# Calculated density and Poisson's ratio of crystals that contain nitrogen

We calculate the density and Poisson's ratio of 7 crystals that contain nitrogen with MACE-MPA-0 in MACE 0.3.16, and the table below gives the results.

| crystal | structure | density (g/cm³) | Poisson's ratio |
|---|---|---|---|
| TaNb2CN2 | P-6m2 | 10.159 | 0.3417 |
| TaNb4N5 | I4/mmm | 9.354 | 0.3814 |
| Mn6ZnHgCN | P4/mmm | 8.512 | 0.2573 |
| NbCrN2 | P4/mmm | 7.159 | 0.3861 |
| Nb3AlN4 | Pm-3m | 7.021 | 0.4252 |
| Sc3AlIn3N7 | Cm | 6.110 | 0.2525 |
| TiCrSiN | R3m | 5.164 | 0.2987 |

Nb3AlN4 has the highest Poisson's ratio in the table, 0.4252, and Sc3AlIn3N7 has the lowest Poisson's ratio, 0.2525. For these crystals, the density tells us little about the Poisson's ratio: the two show no clear relation. For the remaining crystals the mean Poisson's ratio is 0.2695, while for the 4 that contain niobium it is 0.3836.